The lattice parameters a of crystals with the zinc-blende structure

For 10 crystals with the zinc-blende structure, the lattice parameters a were calculated with PBE using VASP, and the results are collected in the following table. The mean atomic mass listed in the table is obtained from the formula, not from the calculations.

| crystal | a (Å) | mean atomic mass (u) |
|---|---|---|
| AlNi | 5.367 | 42.8 |
| LiBe | 5.399 | 8.0 |
| PbO | 5.662 | 111.6 |
| GaF | 5.639 | 44.4 |
| ZrCu | 5.830 | 77.4 |
| TiGe | 5.845 | 60.2 |
| CdSe | 6.208 | 95.7 |
| GeS | 6.088 | 52.3 |
| MoBi | 6.317 | 152.5 |
| YNb | 6.345 | 90.9 |

Sorting the crystals by lattice parameter a reveals a general tendency for the mean atomic mass to be higher where the lattice parameter a is larger. A counterexample is provided by GeS, whose lattice parameter a of 6.088 Å is larger than the 5.662 Å of PbO, while its mean atomic mass of 52.3 u is lower than that of PbO, which is 111.6 u. The two ends of the range in lattice parameter a are marked by YNb, with 6.345 Å, and by AlNi, with 5.367 Å. For PbO and GaF, the lattice parameter a takes almost the same value (5.662 Å and 5.639 Å), whereas the mean atomic mass clearly does not (111.6 u and 44.4 u).